# Calculated band gaps for crystals that contain oxygen

The numbers in this table are calculated, not measured: band gaps for 19 crystals that contain oxygen, from HSE06@PBE runs in GPAW. The structures used here were relaxed with PBEsol first. Mean atomic mass is worked out from the formula, not computed in the runs.

```
crystal               mean atomic mass (u)  band gap (eV)
CO2 (P2_13)                          14.67            6.1
MgBeO2 (P3m1)                        16.33            6.3
SiCO4 (P2_1)                         17.35            8.5
GeC2O6 (C222)                        21.41            6.4
Li2Ge2O5 (Ccc2)                      26.57            5.3
Mg4TeO7 (F-43m)                      28.07            2.4
HfSi3O8 (C2/m)                       32.56            5.5
Si3PbO8 (C2)                         34.95            3.7
Ga2O3 (R-3c)                         37.49            4.4
Ca2ZrSnO6 (I4/m)                     38.61            6.1
Zn2AlInO5 (P6_3/mmc)                 39.17            3.5
Al3InCd2O8 (Cm)                      39.18            2.7
Mg2ZrHfO6 (Fm-3m)                    41.43            2.2
SiSn2PbO8 (I-4m2)                    50.06            1.8
HfAl2PbO6 (I-42m)                    53.56            3.7
WSnO5 (Pmm2)                         54.65            2.1
SrZrHfPbO6 (I-4)                     66.05            4.8
MgZnIr4O8 (F-43m)                    70.47            2.3
Cs4Ag3AuO4 (Fmm2)                    93.02            2.8
```

The band gap of SiCO4 is largest in the table at 8.5 eV, while that of SiSn2PbO8 is smallest at 1.8 eV. There is a general tendency for a larger band gap to come with a lower mean atomic mass. Compare SrZrHfPbO6 with Mg4TeO7: band gap is 4.8 eV and 2.4 eV, mean atomic mass is 66.05 u and 28.07 u. So SrZrHfPbO6 has the larger band gap but the higher mean atomic mass. Same story for Cs4Ag3AuO4 versus SiSn2PbO8. The band gap of Cs4Ag3AuO4 is larger, 2.8 eV compared with 1.8 eV, but its mean atomic mass is higher, at 93.02 u against 50.06 u for SiSn2PbO8. On average, the band gap is 7.0 eV for the 3 crystals that contain carbon and 3.7 eV for the others.